# Density of states near the Fermi level and volume per atom for crystals that contain zirconium

The table lists density of states near the Fermi level and volume per atom for 9 crystals that contain zirconium, calculated with r2SCAN in VASP.

```
crystal     structure  DOS within 0.2 eV of the Fermi level (states/eV per atom)  volume per atom (Å³)
ZrNiSn          P-62m                                                        0.4                 17.84
ZrMoC2         P4/mmm                                                        0.4                 11.58
ZrGa2            Cmmm                                                        0.3                 17.70
ZrTa3C4          Pmmm                                                        0.3                 11.55
ZrO         rock salt                                                        0.5                 11.99
Zr2Zn          I4/mmm                                                        0.9                 20.42
YZrHf2           Pmm2                                                        0.8                 24.58
Zr2NbWC4         C2/m                                                        0.3                 11.78
Zr3HfGe2C2       Cmm2                                                        0.8                 20.99
```

Where the volume per atom is larger, the density of states near the Fermi level is usually higher too. The trend fails for ZrGa2 against ZrMoC2. Volume per atom: 17.70 Å³ and 11.58 Å³. Density of states near the Fermi level: 0.3 states/eV per atom and 0.4 states/eV per atom. So ZrGa2 has the larger volume per atom, yet its density of states near the Fermi level is lower. The volume per atom is largest for YZrHf2, at 24.58 Å³, and smallest for ZrTa3C4, at 11.55 Å³. 4 crystals here contain carbon. Their volume per atom averages 13.97 Å³, against 18.51 Å³ for the others.